For this report, 12 films that contain titanium were studied. Their density of states near the Fermi level and work function, as calculated with r2SCAN in VASP, are shown in the table. Before these calculations, the crystal structures were relaxed with PBEsol, which is another method.

| crystal | crystal structure | film | DOS within 0.2 eV of the Fermi level (states/eV per atom) | work function (eV) |
|---|---|---|---|---|
| HfTi2(100) | C2/m | 4.8 Å | 1.590 | 4.261 |
| TiAl(11-20) | WC type | 4.3 Å | 1.042 | 3.769 |
| TiMo2(001) | Fmmm | 19.7 Å | 0.963 | 4.791 |
| TiTaSi2(010) | P-6m2 | 4.4 Å | 0.835 | 3.458 |
| TiNbCu4(110) | Amm2 | 3.8 Å | 0.797 | 3.757 |
| ZrTiSi2(100) | Pmn2_1 | 3.7 Å | 0.596 | 4.050 |
| TiAl2(001) | Cmcm | 5.6 Å | 0.573 | 4.216 |
| TiH2(110) | fluorite | 9.3 Å | 0.528 | 3.082 |
| TiSi2(001) | Fddd | 12.8 Å | 0.518 | 3.647 |
| ZrTi4N5(001) | I4/m | 4.3 Å | 0.459 | 2.385 |
| Ti4CN3(110) | P4/mmm | 8.5 Å | 0.360 | 3.034 |
| Zr2Ti2NbN5(010) | Immm | 6.6 Å | 0.349 | 2.393 |

Of the crystals in the table, HfTi2(100) has the highest density of states near the Fermi level, at 1.590 states/eV per atom, and Zr2Ti2NbN5(010) has the lowest density of states near the Fermi level, at 0.349 states/eV per atom. There is a general tendency for the work function and the density of states near the Fermi level to rise together, so a larger work function usually comes with a higher density of states near the Fermi level. TiAl2(001) and TiTaSi2(010) go against this tendency. TiAl2(001) has the larger work function of the two (4.216 eV against 3.458 eV), but its density of states near the Fermi level (0.573 states/eV per atom) is lower than that of TiTaSi2(010) (0.835 states/eV per atom).